Calculated values of maximum atomic spin moment, density of states near the Fermi level and outward shift of the neighbours, point defects in crystals that contain iron

The table lists the maximum atomic spin moment, density of states near the Fermi level and outward shift of the neighbours of 13 point defects in crystals that contain iron, calculated with PBEsol in the unnamed plane-wave code.

| crystal | crystal structure | defect | max. spin moment of an atom (μB) | DOS within 0.4 eV of the Fermi level (states/eV per atom) | mean outward shift of neighbours (Å) |
|---|---|---|---|---|---|
| FeGe | P2_13 | Ge-on-Fe antisite, cell of 32 atoms | 1.08 | 0.75 | 0.045 |
| FeCo | CsCl type | Co-on-Fe antisite, cell of 32 atoms | 2.75 | 0.77 | 0.019 |
| Fe3P | I-4 | P-on-Fe antisite (next to 12 Fe and 2 P), cell of 32 atoms | 2.10 | 0.95 | 0.013 |
| FeCo8Ni3 | P-31m | Ni-on-Co antisite (next to 8 Co, 1 Fe and 3 Ni), cell of 36 atoms | 2.48 | 1.10 | 0.002 |
| FeNiB2 | Amm2 | Fe vacancy, cell of 23 atoms | 0.94 | 0.44 | −0.001 |
| GaFe3Co4 | P4/mmm | Fe vacancy (site 3 of 3), cell of 31 atoms | 2.75 | 0.62 | −0.006 |
| FeNiPt2 | P4/mmm | Fe vacancy, cell of 31 atoms | 3.19 | 0.90 | −0.007 |
| Fe2NiPt | Cmmm | Fe vacancy, cell of 31 atoms | 2.81 | 0.86 | −0.011 |
| FeNi | Fmmm | Ni vacancy (next to 7 Fe and 5 Ni), cell of 31 atoms | 2.69 | 0.99 | −0.026 |
| Fe2Ni | Immm | Fe vacancy, cell of 26 atoms | 2.67 | 1.02 | −0.027 |
| Fe12PdPt3 | I4/mmm | Fe vacancy (next to 8 Fe and 4 Pt), cell of 31 atoms | 2.75 | 1.14 | −0.041 |
| KLaTaFeO6 | P4mm | O vacancy (site 2 of 4), cell of 29 atoms | 3.39 | 0.27 | −0.057 |
| BaFe2As2 | I4/mmm | Fe vacancy, cell of 24 atoms | 0.45 | 0.80 | −0.142 |

Across the table, the Ge-on-Fe antisite in FeGe is at the top end of the outward shift of the neighbours range with 0.045 Å, and the Fe vacancy in BaFe2As2 is at the bottom end with −0.142 Å. Sorting by maximum atomic spin moment does not produce any recognizable order in the outward shift of the neighbours.